# Elastic constant C33, estimated Vickers hardness and elastic constant C11 across crystals of space group I-4m2

This memo reports elastic constant C33, estimated Vickers hardness and elastic constant C11 for 11 crystals of space group I-4m2. All values come from r2SCAN calculations in VASP.

| crystal | C33 (GPa) | estimated Vickers hardness (GPa) | C11 (GPa) |
|---|---|---|---|
| In3As2N | 93 | 4.7 | 129.17 |
| GaIn2As2P | 100 | 5.4 | 119.64 |
| AlIn4P5 | 104 | 5.7 | 130.77 |
| Al2GaAs3 | 117 | 7.0 | 145.22 |
| Ga2InP3 | 128 | 7.1 | 149.19 |
| Al3As2P | 124 | 7.2 | 154.01 |
| Ga3As2P | 123 | 7.7 | 151.37 |
| Ga3AsP2 | 133 | 7.7 | 167.45 |
| Al3As2N | 127 | 8.5 | 195.00 |
| Al3P2N | 147 | 9.6 | 218.81 |
| Si2Ge | 156 | 10.0 | 185.10 |

Si2Ge has the highest elastic constant C33 in the table, at 156 GPa, and In3As2N the lowest, at 93 GPa. A higher estimated Vickers hardness usually goes with a higher elastic constant C33 in this set. The trend fails for Ga3As2P against Ga2InP3: Ga3As2P leads in estimated Vickers hardness (7.7 GPa against 7.1 GPa), but its elastic constant C33 is lower (123 GPa against 128 GPa). For the 4 crystals that contain indium, the elastic constant C33 averages 106 GPa. The rest average 132 GPa.